Calculated volume per atom, band gap and formation energy for a set of crystals that contain germanium

The volume per atom, band gap and formation energy of 13 crystals that contain germanium were determined by rVV10 calculations in the unnamed code and are presented below. Values of the mean atomic mass follow from the formula of each crystal and are not calculation results.

```
crystal     structure  mean atomic mass (u)  volume per atom (Å³)  band gap (eV)  formation energy (eV/atom)
GaGe2BiSe5       P3m1                 90.98                  25.1          0.161                       -0.31
Cd5Ge3O8           Cm                 56.75                  17.3          0.000                       -1.03
GeSn5C4           R3m                 71.42                  19.1          0.000                        0.76
GeSb2Te3Se        R3m                111.13                  31.3          0.327                       -0.13
VGe2SbSe5        P3m1                 79.20                  24.1          0.000                       -0.31
GePb5C4          P3m1                115.67                  22.2          0.000                        1.26
Ge4SeS3           R3m                 58.21                  22.7          0.521                       -0.37
Ge2Te5SeC        P3m1                 97.14                  27.0          0.000                        0.46
HfCuGe2O5        P3m1                 51.92                  15.0          0.000                       -1.67
HgGeSe2         P-6m2                107.79                  32.4          0.000                        0.03
GaGe2BiTe5       P3m1                118.00                  30.5          0.000                       -0.14
GeSb2Se4        I-4m2                 90.29                  27.5          0.000                       -0.15
MgSiGe2O5        P3m1                 30.85                  13.5          0.209                       -1.65
```

The largest volume per atom in the table, 32.4 Å³, belongs to HgGeSe2, and the smallest, 13.5 Å³, to MgSiGe2O5. Crystals with a larger volume per atom tend to have a higher mean atomic mass.

A counterexample is given by GeSb2Se4 and GePb5C4. With a volume per atom of 27.5 Å³, GeSb2Se4 exceeds GePb5C4 (22.2 Å³) in this respect, but its mean atomic mass, 90.29 u, is lower than the 115.67 u found for GePb5C4. The 3 crystals that contain oxygen have a mean volume per atom of 15.3 Å³, compared with 26.2 Å³ for the remaining entries.